This table collects calculated density, formation energy and volume per atom for 6 crystals of two elements, obtained with PET-OMat-S as implemented in UPET 0.3.1.

```
crystal            density (g/cm³)  formation energy (eV/atom)  volume per atom (Å³)
NaBi (P4/mmm)                  6.6                       -0.29                  29.2
Ta2Ag (CdI2 type)             14.3                        0.38                  18.2
Nb3V (Pmma)                    8.0                        0.05                  17.2
NiSn (CsCl type)               9.0                        0.01                  16.3
FeCo2 (P-3m1)                  8.6                        0.04                  11.2
FeB2 (P6/mmm)                  5.9                       -0.08                   7.3
```

For density, the extremes are Ta2Ag with 14.3 g/cm³ and FeB2 with 5.9 g/cm³. There is a tendency for the density to be higher where the formation energy is higher. For Nb3V and NiSn, the tendency is reversed. Although Nb3V has the higher formation energy (0.05 eV/atom against 0.01 eV/atom), its density of 8.0 g/cm³ is lower than that of NiSn, 9.0 g/cm³.